Distance to the site's neighbours and change in volume per atom across a set of point defects in crystals that contain magnesium

Here we look at 7 point defects in crystals that contain magnesium. For each one, the distance to the site's neighbours and change in volume per atom were computed with PBEsol+D3(BJ), using SIESTA, and the results are collected in the table.

| crystal | crystal structure | defect | mean distance to neighbours (Å) | change in volume (%) |
|---|---|---|---|---|
| Mg2Cd2SeS3 | Pmm2 | 25% Bi | 2.807 | 3.650 |
| MgZn4O5 | R3m | 20% N | 2.017 | 1.571 |
| MgZnO2 | P-4m2 | Ag-doped, cell of 32 atoms | 2.179 | 1.397 |
| Mg3P2 | Pn-3m | 12.5% Se | 2.773 | 1.313 |
| MgZnSn2O6 | R3 | Ga-doped, cell of 40 atoms | 1.985 | 0.630 |
| Mg4Te3Se | P-4m2 | P-doped, cell of 32 atoms | 2.527 | -0.602 |
| MgCl2 | R-3m | 12.5% Se, +2% biaxial strain in the (0001) plane | 2.630 | -0.953 |

The distance to the site's neighbours and the change in volume per atom do not follow each other in any clear way across these crystals. Of all the crystals listed, Mg2Cd2SeS3 with 25% Bi has the largest distance to the site's neighbours and Ga-doped MgZnSn2O6 the smallest distance to the site's neighbours, with 2.807 Å and 1.985 Å. If we take only the crystals that contain oxygen, there are 3 of them, and their mean distance to the site's neighbours is 2.060 Å. The remaining ones come to 2.684 Å.